Comparison of films with (10-11) faces by calculated mean nearest-neighbour distance and surface energy

The table collects the calculated mean nearest-neighbour distance and surface energy of 8 films with (10-11) faces, obtained with MACE-MPA-0 as implemented in MACE 0.3.16.

| crystal | crystal structure | film | mean nearest-neighbour distance (Å) | surface energy (J/m²) |
|---|---|---|---|---|
| TiO2(10-11) | P3_121 | 3.9 Å | 1.874 | 0.49 |
| ZrO(10-11) | P-62m | 5.2 Å | 2.119 | 0.99 |
| TiO(10-11) | P-62m | 9.5 Å | 1.981 | 1.14 |
| Co2PdSi6(10-11) | P-3m1 | 12.4 Å | 2.305 | 1.21 |
| Cu4Pt(10-11) | R-3m | 9.1 Å | 2.519 | 1.54 |
| Pt4Os(10-11) | R-3m | 4.8 Å | 2.617 | 1.93 |
| Pt3Ru2(10-11) | R-3m | 4.7 Å | 2.610 | 2.20 |
| Ni4Pd(10-11) | R-3m | 8.8 Å | 2.438 | 2.23 |

A broad positive relation between mean nearest-neighbour distance and surface energy is seen: the crystals with a larger mean nearest-neighbour distance mostly show a higher surface energy. One deviation is seen for Pt4Os(10-11) compared with Ni4Pd(10-11): the mean nearest-neighbour distance is larger for Pt4Os(10-11) (2.617 Å) than for Ni4Pd(10-11) (2.438 Å), whereas the surface energy of Pt4Os(10-11) (1.93 J/m²) is lower than that of Ni4Pd(10-11) (2.23 J/m²).